Films with (110) faces, maximum atomic spin moment and work function

The table lists maximum atomic spin moment and work function for 10 films with (110) faces, all calculated with LDA in SIESTA. Geometries: taken from a prior relaxation with PBE.

\begin{tabular}{lrrrr}
\hline
crystal & crystal structure & film & max. spin moment of an atom (μB) & work function (eV) \\
\hline
NiPt(110) & P4/mmm & 7.7 Å & 0.753 & 5.3 \\
TiAlFe2(110) & – & 8 Å, Ti at the surface & 1.325 & 4.7 \\
AlFe(110) & – & 8 Å, Al at the surface & 1.953 & 4.6 \\
AlFe2Sn(110) & – & 8 Å, Sn at the surface & 2.192 & 4.4 \\
Fe2CoNi(110) & P4/mmm & 6.2 Å & 2.887 & 4.9 \\
MnZn2Cu(110) & P4/mmm & 5.8 Å & 3.588 & 4.1 \\
MnFeNi2(110) & P4/mmm & 3.7 Å & 3.902 & 4.5 \\
MnNi2Sn(110) & Heusler & 8.6 Å & 3.990 & 4.5 \\
MnNiAs(110) & half-Heusler & 8.0 Å & 4.022 & 4.4 \\
MnNiO2(110) & P4/mmm & 6.5 Å & 4.324 & 4.0 \\
\hline
\end{tabular}

On the whole, crystals with a larger maximum atomic spin moment have a smaller work function, though not without exception. Against the trend, Fe2CoNi(110) has a work function of 4.9 eV, larger than the 4.6 eV of AlFe(110), even though its maximum atomic spin moment of 2.887 μB is larger than the 1.953 μB of AlFe(110). MnFeNi2(110) and AlFe2Sn(110) likewise break the pattern. Although the maximum atomic spin moment of MnFeNi2(110) is larger (3.902 μB against 2.192 μB), its work function is larger (4.5 eV against 4.4 eV). The 5 crystals that contain manganese have a mean work function of 4.3 eV, the others one of 4.8 eV. Of all entries, NiPt(110) shows the largest work function (5.3 eV) and MnNiO2(110) the smallest (4.0 eV).